The table below lists the transverse speed of sound, volume per atom and elastic constant C12 of 12 crystals of three elements. I calculate all values with PET-OMAD-S in UPET.

| crystal | structure | transverse speed of sound (km/s) | volume per atom (Å³) | C12 (GPa) |
|---|---|---|---|---|
| Sc3GaN4 | Pm-3m | 5.510 | 10.8 | 101 |
| TaSi5C6 | R3 | 5.065 | 11.0 | 130 |
| GaCu3N | Pm-3m | 1.885 | 12.0 | 100 |
| ZrSiC2 | R3m | 3.482 | 13.2 | 87 |
| Ga2PN | P3m1 | 3.359 | 15.5 | 68 |
| LiZnAs | half-Heusler | 2.935 | 16.9 | 35 |
| Hf3Nb2Al3 | P6_3/mcm | 2.376 | 18.5 | 103 |
| Si5Ge4C | R3m | 3.537 | 18.8 | 55 |
| Al4AsP3 | I-42m | 3.873 | 21.0 | 60 |
| CsAg4Se3 | P4/mmm | 1.204 | 24.4 | 28 |
| CaPdTe | I4_1md | 1.669 | 24.5 | 38 |
| Ga3Sb2As | P3m1 | 2.311 | 26.6 | 37 |

Of all the crystals here, Ga3Sb2As comes out with the largest volume per atom (26.6 Å³), while Sc3GaN4 has the smallest (10.8 Å³). As a rule, though not a strict one, a crystal with a larger volume per atom has a lower elastic constant C12. Compare Hf3Nb2Al3 with ZrSiC2. The volume per atom is 18.5 Å³ for Hf3Nb2Al3 and 13.2 Å³ for ZrSiC2. The elastic constant C12 is 103 GPa and 87 GPa. So Hf3Nb2Al3 has the larger volume per atom and yet the higher elastic constant C12. Al4AsP3 and LiZnAs break the trend too: Al4AsP3 has the larger volume per atom (21.0 Å³ against 16.9 Å³), yet its elastic constant C12 of 60 GPa is higher than the 35 GPa of LiZnAs. Hf3Nb2Al3 and Si5Ge4C have nearly the same volume per atom, 18.5 Å³ and 18.8 Å³, but their elastic constant C12 differs clearly: 103 GPa against 55 GPa.